Below are the change in volume per atom, distance to the site's neighbours and gap between filled and empty levels of 6 oxygen-doped crystals that contain selenium. These were computed, not measured. We used r2SCAN as run in the unnamed code.

```
crystal       crystal structure                     defect  change in volume (%)  mean distance to neighbours (Å)  gap between filled and empty levels (eV)
Ag2HgSiSe2S2                 C2  O-doped, cell of 32 atoms                 -2.30                             1.59                                      0.63
BaAl2Se2S2                 Cccm  O-doped, cell of 28 atoms                 -2.20                             1.77                                      3.75
Cu2ZnSnSe4                I-42m  O-doped, cell of 32 atoms                 -3.52                             2.09                                      0.00
In2Ag2Se3S                   C2  O-doped, cell of 32 atoms                 -2.96                             2.23                                      0.43
CdAg2SnSe2S2               Fmm2  O-doped, cell of 32 atoms                 -2.58                             2.25                                      0.18
GaCuSe2                   I-42d  O-doped, cell of 40 atoms                 -1.82                             2.30                                      0.51
```

The gap between filled and empty levels ranged from 0.00 eV for O-doped Cu2ZnSnSe4 to 3.75 eV for O-doped BaAl2Se2S2. Change in volume per atom and gap between filled and empty levels tended to rise together. A larger change in volume per atom usually came with a larger gap between filled and empty levels. Compare O-doped CdAg2SnSe2S2 with O-doped In2Ag2Se3S. The change in volume per atom of O-doped CdAg2SnSe2S2 was -2.58 %, that of O-doped In2Ag2Se3S was -2.96 %. The gap between filled and empty levels came to 0.18 eV and 0.43 eV. So the gap between filled and empty levels of O-doped CdAg2SnSe2S2 was smaller, against the tendency.